The table below lists the formation energy, mean nearest-neighbour distance and effective electron mass of 10 crystals that contain oxygen, all of which were calculated with LDA in CP2K.

```
crystal,formation energy (eV/atom),mean nearest-neighbour distance (Å),electron mass (mₑ)
Si3SnO8 (P3m1),-2.488,1.6189,0.772
ScAlO3 (cubic perovskite),-3.252,1.9283,0.555
Al2BBiO6 (C2),-2.543,1.6238,0.880
AlGaIn2O6 (R3),-2.219,1.9620,0.228
B2O3 (P3_121),-2.623,1.3658,1.601
ScGaCu2O4 (P-3m1),-2.063,1.8725,0.473
MgSnO2 (P4mm),-1.824,2.0395,0.461
LaAlGa2O6 (R3),-2.742,1.9647,0.329
GaIn3Cu4O8 (C2/m),-1.334,1.8923,0.469
Al3BiO6 (C2),-2.646,1.7570,0.671
```

A general tendency emerges from the data, in that a smaller mean nearest-neighbour distance is usually found in crystals with a larger effective electron mass. An exception to the trend appears when MgSnO2 is compared with AlGaIn2O6. The effective electron mass of MgSnO2, 0.461 mₑ, is larger than that of AlGaIn2O6, 0.228 mₑ, and still its mean nearest-neighbour distance is larger, 2.0395 Å against 1.9620 Å. Averaged over the 4 crystals that contain gallium, the effective electron mass comes to 0.375 mₑ, compared with 0.823 mₑ for the others. The calculated effective electron mass reaches its largest value for B2O3, namely 1.601 mₑ, and its smallest for AlGaIn2O6, namely 0.228 mₑ.